### Band gap and ionisation energy of films with (001) faces

We calculate the band gap and ionisation energy of 13 films with (001) faces with LDA in VASP 6.6.1, and the following table reports the results. A relaxation with PBE precedes these calculations and fixes the crystal structures.

```
crystal       crystal structure              film  band gap (eV)  ionisation energy (eV)
Sn(001)                 diamond  10.0 Å, H-capped            0.4                     5.0
SiGe2Sn(001)               C2/m   7.1 Å, H-capped            0.9                     4.8
AgCl(001)             rock salt             8.4 Å            0.9                     5.9
Ge(001)                 diamond   7.2 Å, H-capped            1.2                     5.1
BiSeCl(001)                Pnma            15.6 Å            1.5                     6.3
BaO2(001)                I4/mmm            10.4 Å            2.3                     4.7
MgGeO3(001)                C2/m            17.8 Å            2.4                     7.3
ScGaO3(001)                C2/m            11.7 Å            2.4                     6.9
TiO2(001)                  C2/m            12.7 Å            2.4                     7.3
WPbO4(001)               I4_1/a            12.3 Å            3.2                     7.7
SiO2(001)              P4_12_12             8.8 Å            3.5                     8.4
HfO2(001)                P2_1/c            13.2 Å            3.6                     7.4
ZrSiO4(001)              I4_1/a            10.6 Å            3.9                     7.7
```

A higher ionisation energy tends to go with a larger band gap in this table. AgCl(001) and BaO2(001) depart from the trend. With an ionisation energy of 5.9 eV, AgCl(001) exceeds BaO2(001) (4.7 eV), yet the band gap of AgCl(001), 0.9 eV, is smaller than that of BaO2(001), 2.3 eV.